Maximum shift of a host atom, outward shift of the neighbours, maximum gap near the Fermi level and defect formation energy for a set of sodium vacancies

This table holds the maximum shift of a host atom, outward shift of the neighbours, maximum gap near the Fermi level and defect formation energy that I calculated for 8 sodium vacancies. The calculations were done with r2SCAN in the unnamed code.

| crystal | crystal structure | defect | max. shift of a host atom (Å) | mean outward shift of neighbours (Å) | max. gap near the Fermi level (eV) | defect formation energy (eV) |
|---|---|---|---|---|---|---|
| NaI | rock salt | Na vacancy, cell of 31 atoms | 0.06 | 0.1 | 4.48 | 4.1 |
| NaCrS2 | R-3m | Na vacancy, cell of 27 atoms | 0.08 | 0.0 | 1.71 | 2.9 |
| Na2MoO4 | spinel | Na vacancy, cell of 27 atoms | 0.13 | 0.1 | 4.70 | 5.6 |
| Na3Ag2Cl5 | Immm | Na vacancy (site 1 of 2), cell of 29 atoms | 0.20 | 0.1 | 2.77 | 3.9 |
| Na2Cu2TeO6 | C2/m | Na vacancy, cell of 32 atoms | 0.24 | 0.1 | 0.88 | 4.0 |
| Na7Al3O8 | P-1 | Na vacancy (site 7 of 7), cell of 35 atoms | 0.28 | 0.2 | 3.64 | 3.7 |
| Na2BrF | R-3m | Na vacancy, cell of 51 atoms | 0.35 | 0.3 | 3.98 | 3.8 |
| Na2SO4 | Fddd | Na vacancy, cell of 41 atoms | 0.35 | 0.2 | 6.02 | 5.2 |

Of all the crystals, the Na vacancy in Na2SO4 has the largest maximum gap near the Fermi level, at 6.02 eV, and the Na vacancy in Na2Cu2TeO6 has the smallest, at 0.88 eV. As a rule, the maximum gap near the Fermi level is larger where the defect formation energy is higher, though not in every case. This does not hold for the Na vacancy in Na2Cu2TeO6 and the Na vacancy in Na7Al3O8. Although the Na vacancy in Na2Cu2TeO6 has the higher defect formation energy (4.0 eV against 3.7 eV), its maximum gap near the Fermi level of 0.88 eV is smaller than that of the Na vacancy in Na7Al3O8, 3.64 eV.